Below, 6 elemental crystals are compared by their density and minimum optical phonon frequency, each calculated with rVV10 as implemented in the unnamed code.

| crystal | structure | density (g/cm³) | min. optical phonon at Γ (cm⁻¹) |
|---|---|---|---|
| C | Fmmm | 2.22 | 861.07 |
| Se | P3_121 | 4.90 | 113.56 |
| N | C2/c | 1.17 | 49.91 |
| O | C2/m | 1.54 | 21.09 |
| O | P4_2/mnm | 1.52 | −30.82 |
| Se | P4_2/mnm | 4.61 | −44.10 |

No obvious connection between the minimum optical phonon frequency and the density emerges from these values. The highest density in the table belongs to Se (P3_121) (4.90 g/cm³), and the lowest to N (1.17 g/cm³). Where the table lists a negative phonon frequency, this marks an imaginary mode, which means the structure in this form is not stable.